We calculate the density, volume per atom and formation energy of 10 crystals that contain oxygen with SevenNet-0, running SevenNet, and collect the results in this table. The calculations do not produce the mean atomic mass. We compute it from the formula.

```
crystal     structure  density (g/cm³)  mean atomic mass (u)  volume per atom (Å³)  formation energy (eV/atom)
NaLaHfSnO6        I-4              6.9                    56                13.374                     -2.7242
GeSnO4             P2              4.2                    43                17.014                     -1.4969
ZrSnPb2O6        P4mm              8.1                    72                14.706                     -1.9491
SnO2         P4_2/nmc              6.9                    50                12.004                     -1.5387
Ti3SiO8           R-3              4.6                    25                 9.089                     -2.7703
InAuO3           C2/c              8.4                    72                14.219                     -0.8226
TiSi3O8          Immm              4.1                    22                 8.676                     -2.6825
Sr2NbBiO6        Pmm2              5.4                    57                17.596                     -2.3801
NaTiO2            R3m              3.9                    26                10.967                     -2.4588
AlGaN2O8           C2              3.1                    21                11.236                     -0.8192
```

- As a rule, though not without exceptions, the volume per atom is larger where the mean atomic mass is higher.
- NaLaHfSnO6 breaks the pattern relative to GeSnO4. Its mean atomic mass is higher (56 u against 43 u), while its volume per atom is smaller (13.374 Å³ against 17.014 Å³).
- The 3 crystals that contain titanium have a mean volume per atom of 9.577 Å³. The others average 14.307 Å³.
- The table's largest volume per atom belongs to Sr2NbBiO6 (17.596 Å³), its smallest to TiSi3O8 (8.676 Å³).